Here 12 films that contain selenium are set out with their surface energy and mean nearest-neighbour distance. None of these figures is measured: each was computed with PET-OMat-S in UPET.

\begin{tabular}{lrrrr}
\hline
crystal & crystal structure & film & surface energy (J/m²) & mean nearest-neighbour distance (Å) \\
\hline
Pb5SeS4(010) & Immm & 11.9 Å & 0.1 & 2.77 \\
MgPbSe2(11-20) & R-3m & 6.1 Å & 0.5 & 2.74 \\
ZnSe(11-20) & wurtzite & 4.0 Å & 0.2 & 2.40 \\
Cu2GeSe3(100) & Imm2 & 6.1 Å & 0.3 & 2.38 \\
ScSnSe2I(100) & I-4m2 & 4.5 Å & 0.2 & 2.64 \\
PdSe2(001) & Pa-3 & 6.3 Å & 0.2 & 2.48 \\
SnPb3Te2Se2(100) & C2/m & 21.6 Å & 0.3 & 3.04 \\
Pb5Se4S(110) & I4/mmm & 6.1 Å & 0.1 & 2.80 \\
InAgSe2(110) & I-42d & 8.8 Å & 0.3 & 2.59 \\
Pb3TeSe2(110) & I4/mmm & 6.2 Å & 0.1 & 2.90 \\
SnPb2TeSe2(010) & Immm & 19.6 Å & 0.3 & 3.01 \\
GeSnSeS(11-20) & R3m & 4.0 Å & 0.1 & 2.56 \\
\hline
\end{tabular}

No crystal in the table exceeds the mean nearest-neighbour distance of SnPb3Te2Se2(100), which is 3.04 Å, and none falls below that of Cu2GeSe3(100), which is 2.38 Å. In this table there is no clear relation between the mean nearest-neighbour distance and the surface energy.